**Band gaps for a set of crystals of space group R-3c**

This table contains 10 crystals of space group R-3c. Their band gaps were computed with HSE06@PBE in GPAW 26.7.0. The geometries were taken from an earlier relaxation with PBEsol. The mean atomic mass follows from the composition and is therefore not a calculated result.

| crystal | mean atomic mass (u) | band gap (eV) |
|---|---|---|
| GaBO3 | 25.71 | 6.04 |
| KBiO3 | 59.21 | 0.46 |
| AlBO3 | 17.16 | 7.98 |
| LiPO3 | 17.18 | 5.73 |
| AlGaO3 | 28.94 | 4.80 |
| Zn3AgSbO6 | 47.43 | 1.87 |
| TeO3 | 43.90 | 2.66 |
| Ba4HfO6 | 74.89 | 4.65 |
| Ba4PtO6 | 76.40 | 3.39 |
| InBO3 | 34.73 | 4.70 |

In most cases, the band gap is smaller where the mean atomic mass is higher. One departure is seen for Ba4HfO6, whose mean atomic mass of 74.89 u is higher than the 47.43 u of Zn3AgSbO6, while its band gap of 4.65 eV is larger than the 1.87 eV of Zn3AgSbO6.